Table of density and volume per atom for crystals of space group P3m1

Calculations with r2SCAN+rVV10, performed in the unnamed plane-wave code, yield the density and volume per atom of the 14 crystals of space group P3m1 listed below. The mean atomic mass given in the table is not a result of the calculations but follows directly from the chemical formula.

```
crystal       density (g/cm³)  mean atomic mass (u)  volume per atom (Å³)
Ta2WTe2Se2S2            8.269                   114                 22.83
GePbCO                  7.849                    77                 16.28
Bi5AsTe3Se3             7.762                   145                 31.01
WSnTe4                  7.662                   135                 29.36
V3RuCN3                 7.121                    38                  8.98
ZnHg2SeS2               6.903                   102                 24.44
Sn2Te3Se                6.365                   117                 30.40
Ga3Sb2As3N4             5.924                    61                 17.13
Si3Ge2PbC2              5.823                    58                 16.42
Cd2TeSe                 5.697                   108                 31.44
Sn4Se7S                 5.652                    88                 25.94
NbSeS                   5.349                    68                 21.10
SnSeS                   5.152                    77                 24.68
MgZnS2                  3.051                    38                 20.92
```

A higher mean atomic mass goes, as a rule, with a larger volume per atom. A counterexample is provided by Ta2WTe2Se2S2 and Sn4Se7S. The mean atomic mass is 114 u for Ta2WTe2Se2S2 and 88 u for Sn4Se7S, so that of Ta2WTe2Se2S2 is higher. The volume per atom is 22.83 Å³ for Ta2WTe2Se2S2 and 25.94 Å³ for Sn4Se7S, so that of Ta2WTe2Se2S2 is smaller. Another case of this kind concerns GePbCO and MgZnS2. Although the mean atomic mass of GePbCO (77 u) is higher than that of MgZnS2 (38 u), the volume per atom of GePbCO, 16.28 Å³, is smaller than the 20.92 Å³ found for MgZnS2. The 3 crystals that contain carbon have a mean volume per atom of 13.89 Å³. For the remaining crystals the mean is 25.39 Å³.